Sheets that contain sulfur: work function and mean nearest-neighbour distance

The table below lists the work function and mean nearest-neighbour distance of 11 sheets that contain sulfur, calculated at the PBEsol level with GPAW 26.7.0.

```
crystal	work function (eV)	mean nearest-neighbour distance (Å)
In4Te3S3	5.3	2.6510
Hf3Te3SeS2	4.9	2.6472
PtSnTe2S2	4.5	2.5341
NbWTe2S2	5.0	2.5145
TaMoTe2S2	4.5	2.5145
MoTeS	4.4	2.5050
ZrTiSe2S2	5.4	2.4846
TaSnSeS3	5.3	2.4805
Ti2VSnSe4S4	5.6	2.4494
TaVSn2S8	5.8	2.4352
Ta2CS2	5.5	2.3201
```

A larger mean nearest-neighbour distance tends to go with a smaller work function, although not in every case. This does not hold for every pair. In4Te3S3 has the larger mean nearest-neighbour distance (2.6510 Å against 2.5050 Å for MoTeS), yet its work function is larger: 5.3 eV against 4.4 eV.

The work function ranges from 4.4 eV for MoTeS to 5.8 eV for TaVSn2S8. Splitting the table, the 6 crystals that contain tellurium give a mean work function of 4.8 eV and the others 5.5 eV.